For 11 crystals that contain manganese, the volume per atom, density and density of states near the Fermi level were calculated with PBEsol. The calculations were done in SIESTA. The table shows the results. The mean atomic mass follows from the formula alone. No calculation was needed for it.

```
crystal   structure  mean atomic mass (u)  volume per atom (Å³)  density (g/cm³)  DOS within 0.2 eV of the Fermi level (states/eV per atom)
VMn4Cr2W       R-3m                 69.82                  11.6            9.984                                                      1.306
Mn5Co4Ni     P4/mmm                 56.91                  11.3            8.374                                                      0.826
MnFePt2       I-4m2                125.24                  13.9           14.980                                                      0.820
MnFeO2     I4_1/amd                 35.70                   9.9            5.988                                                      0.735
VMnAsP         P3m1                 52.94                  13.7            6.415                                                      0.680
MnWAsP         P3m1                 86.17                  14.3           10.006                                                      0.547
MnCu3          Cmmm                 61.39                  11.7            8.687                                                      0.458
MnNiAsBr       P3m1                 67.11                  16.8            6.639                                                      0.455
Ti3MnS6         R-3                 39.09                  16.5            3.925                                                      0.429
MnAlCu2     Heusler                 52.25                  12.6            6.897                                                      0.328
MnZnO2     I4_1/amd                 38.08                  10.2            6.211                                                      0.091
```

The table spans values of the density from 3.925 g/cm³ to 14.980 g/cm³. The top value is found for MnFePt2. The bottom value is found for Ti3MnS6. When the density is higher, the mean atomic mass is usually higher too. Comparing Mn5Co4Ni and MnNiAsBr shows an exception. The density is higher for Mn5Co4Ni (8.374 g/cm³) than for MnNiAsBr (6.639 g/cm³). The mean atomic mass, however, is lower for Mn5Co4Ni (56.91 u) than for MnNiAsBr (67.11 u). Density is the mean atomic mass over the volume per atom. For MnNiAsBr, the mean atomic mass is higher than for Mn5Co4Ni. However, each atom of MnNiAsBr occupies 16.8 Å³, while each atom of Mn5Co4Ni occupies only 11.3 Å³. This extra room makes MnNiAsBr the less dense of the two.